## Computed elastic constant C44, volume per atom, linear thermal expansion coefficient at 300 K and elastic constant C12 for crystals that contain tantalum

For 10 crystals that contain tantalum, the elastic constant C44, volume per atom, linear thermal expansion coefficient at 300 K and elastic constant C12 were calculated with PBEsol using VASP 6.6.1 and are given below.

<table>
<tr><th>crystal</th><th>C44 (GPa)</th><th>volume per atom (Å³)</th><th>linear thermal expansion at 300 K (×10⁻⁶/K)</th><th>C12 (GPa)</th></tr>
<tr><td>Ta2NbN3 (P-6m2)</td><td>248.83</td><td>10.7</td><td>4.13</td><td>217</td></tr>
<tr><td>TaWN (P4/nmm)</td><td>156.94</td><td>12.3</td><td>4.94</td><td>233</td></tr>
<tr><td>Ta2VN3 (P-6m2)</td><td>247.45</td><td>10.0</td><td>4.45</td><td>203</td></tr>
<tr><td>TaCu2Ir (P4/mmm)</td><td>80.70</td><td>13.8</td><td>10.60</td><td>257</td></tr>
<tr><td>TaMo2 (I4/mmm)</td><td>102.54</td><td>16.0</td><td>4.84</td><td>163</td></tr>
<tr><td>HfTaNbC3 (I4mm)</td><td>183.32</td><td>11.3</td><td>5.89</td><td>226</td></tr>
<tr><td>Ta3Au (Pm-3n)</td><td>45.25</td><td>17.3</td><td>7.36</td><td>120</td></tr>
<tr><td>TaW2N3 (R32)</td><td>171.85</td><td>10.3</td><td>6.17</td><td>207</td></tr>
<tr><td>TaV2N3 (R32)</td><td>260.62</td><td>9.2</td><td>4.51</td><td>217</td></tr>
<tr><td>TaPd (P4/mmm)</td><td>129.04</td><td>15.8</td><td>8.12</td><td>108</td></tr>
</table>

- In general, the elastic constant C44 is lower where the linear thermal expansion coefficient at 300 K is larger.
- The tendency fails for TaW2N3 and TaMo2. Although TaW2N3 has the larger linear thermal expansion coefficient at 300 K, 6.17 ×10⁻⁶/K against 4.84 ×10⁻⁶/K, its elastic constant C44 of 171.85 GPa is higher than the 102.54 GPa of TaMo2.
- The linear thermal expansion coefficient at 300 K ranges from 4.13 ×10⁻⁶/K for Ta2NbN3 to 10.60 ×10⁻⁶/K for TaCu2Ir.
- Of the crystals in the table, 5 contain nitrogen. Their mean linear thermal expansion coefficient at 300 K is 4.84 ×10⁻⁶/K, while the others average 7.36 ×10⁻⁶/K.